**Refractive index at 589 nm and onset of strong absorption for crystals that contain beryllium**

Below are 8 crystals that contain beryllium with their refractive index at 589 nm and onset of strong absorption. All values are calculated: HSE06, run in VASP.

| crystal | structure | refractive index at 589 nm | onset of absorption above 10 per μm (eV) |
|---|---|---|---|
| Mg3BeGe4P8 | C2 | 3.1 | 2.964 |
| MgBeGe2P4 | I-4 | 3.2 | 2.996 |
| MgBe3Ge4P8 | C2 | 3.2 | 3.235 |
| BeGeP2 | I-42d | 3.2 | 3.491 |
| Be8S7O | Imm2 | 2.2 | 6.126 |
| BeS | P4_2/mnm | 2.2 | 6.490 |
| Be4SO3 | Imma | 1.9 | 7.733 |
| BeO | P4_2/mnm | 1.6 | 9.864 |

- The onset of strong absorption is highest for BeO, with 9.864 eV, and lowest for Mg3BeGe4P8, with 2.964 eV.
- Where the onset of strong absorption is higher, the refractive index at 589 nm is mostly lower.
- MgBe3Ge4P8 and Mg3BeGe4P8 go against this. MgBe3Ge4P8 has the higher onset of strong absorption (3.235 eV against 2.964 eV), yet its refractive index at 589 nm is higher: 3.2 against 3.1.
- The 4 crystals that contain germanium have a mean onset of strong absorption of 3.171 eV. The others average 7.553 eV.

Calculations of this kind do not show whether all of these crystals can be made. Some exist only on paper.